Here are 21 crystals of space group Pmm2 with their formation energy and density. Every value was computed with r2SCAN+D3(BJ), and the runs were done in the unnamed plane-wave code.

| crystal | formation energy (eV/atom) | density (g/cm³) |
|---|---|---|
| AlB3PN3 | -0.632 | 2.4 |
| AlGa2BP4 | 0.109 | 2.9 |
| AlB3AsN3 | -0.449 | 3.1 |
| MgSnO2 | -1.920 | 4.4 |
| Zr3TiSe8 | -1.367 | 5.1 |
| ThCa2HfBr12 | -2.081 | 5.3 |
| TiReMo2S8 | -0.987 | 5.3 |
| Nb2WMoS8 | -1.149 | 5.3 |
| MgSn3O4 | -1.663 | 5.4 |
| ZnSn3O4 | -1.334 | 5.9 |
| CuSn3O4 | -1.153 | 5.9 |
| TiReWMoS8 | -0.968 | 6.0 |
| Zr3HfO8 | -3.729 | 6.3 |
| CdSn3O4 | -1.290 | 6.6 |
| CdSn5O6 | -1.328 | 6.6 |
| TiReW2S8 | -0.953 | 6.6 |
| NbMo3Se8 | -0.801 | 6.7 |
| BaSrHfTiO6 | -3.574 | 6.8 |
| NbW2MoSe8 | -0.734 | 7.9 |
| Hf4TiTa3Si8 | -0.401 | 9.7 |
| ZrHf4Ta3Si8 | -0.408 | 9.7 |

NbMo3Se8 and BaSrHfTiO6 have nearly the same density (6.7 g/cm³ and 6.8 g/cm³), but their values of formation energy differ clearly: -0.801 eV/atom against -3.574 eV/atom. In this table, the density and the formation energy show no clear relation to each other. The 3 crystals that contain boron have a mean density of 2.8 g/cm³, compared with 6.4 g/cm³ for the rest.